Crystals that contain selenium: mean nearest-neighbour distance and effective electron mass

The table below lists 11 crystals that contain selenium with their mean nearest-neighbour distance and effective electron mass, all calculated with r2SCAN in GPAW.

| crystal | mean nearest-neighbour distance (Å) | electron mass (mₑ) |
|---|---|---|
| Na2Li2TeSe (R3m) | 2.834 | 0.278 |
| Zn3SnSe2S2 (Cmm2) | 2.404 | 0.287 |
| Al4Cu2AsPSe4 (C222) | 2.401 | 0.262 |
| Li2Se (Pn-3m) | 2.387 | 0.370 |
| Ga2AgAsSeS (C222_1) | 2.406 | 0.094 |
| Mg3HgSe2S2 (Cm) | 2.514 | 0.195 |
| Na6ZnSe3S (P6_3mc) | 2.653 | 0.244 |
| Ga4Ge2SeS (I-4) | 2.438 | 0.068 |
| BaNa3LuSe4 (P-43m) | 2.835 | 0.324 |
| CaGa2Se4 (I-4) | 2.487 | 0.277 |
| In2CdSe4 (P-42m) | 2.615 | 0.150 |

Looking at the mean nearest-neighbour distance, BaNa3LuSe4 comes out on top with 2.835 Å, and Li2Se comes last with 2.387 Å. In this table there is no clear relation between the mean nearest-neighbour distance and the effective electron mass. Zn3SnSe2S2 and Ga2AgAsSeS have nearly the same mean nearest-neighbour distance (2.404 Å and 2.406 Å), but clearly different effective electron masses: 0.287 mₑ for Zn3SnSe2S2 and 0.094 mₑ for Ga2AgAsSeS.